Here are 8 films that contain oxygen with their ionisation energy, minimum direct gap and electron affinity. The values were calculated with WC, using SIESTA. Before these calculations, the structures were relaxed with PBEsol, which is a different method from the one used for the values here.

| crystal | crystal structure | film | ionisation energy (eV) | minimum direct gap (eV) | electron affinity (eV) |
|---|---|---|---|---|---|
| Sr2TiO4(001) | I4/mmm | 12.5 Å | 3.59 | 2.078 | 1.6 |
| BaLa2HfO6(001) | P2_1/c | 13.1 Å | 3.71 | 3.433 | 0.5 |
| SrHf2PbO6(100) | I-42m | 5.7 Å | 4.87 | 3.888 | 1.1 |
| LaLuY2O6(010) | – | 8 Å, Lu at the surface | 4.46 | 3.160 | 1.5 |
| LaTaN2O(110) | Fmmm | 11.2 Å | 4.63 | 1.180 | 3.5 |
| Y2ScAlO6(11-20) | P-6m2 | 7.0 Å | 5.00 | 3.250 | 1.8 |
| AlCuO2(11-20) | P6_3/mmc | 5.7 Å | 5.02 | 1.671 | 3.4 |
| AlInO3(100) | C2/m | 6.3 Å | 6.84 | 2.623 | 4.3 |

Of the crystals in the table, SrHf2PbO6(100) has the largest minimum direct gap (3.888 eV) and LaTaN2O(110) the smallest minimum direct gap (1.180 eV). As a rough guide, the crystals whose minimum direct gap is larger are mostly the ones whose electron affinity is smaller. Compare AlInO3(100) with AlCuO2(11-20): the minimum direct gap is 2.623 eV for AlInO3(100) and 1.671 eV for AlCuO2(11-20), so AlInO3(100) has the larger minimum direct gap. Even so, its electron affinity of 4.3 eV is larger than the 3.4 eV of AlCuO2(11-20).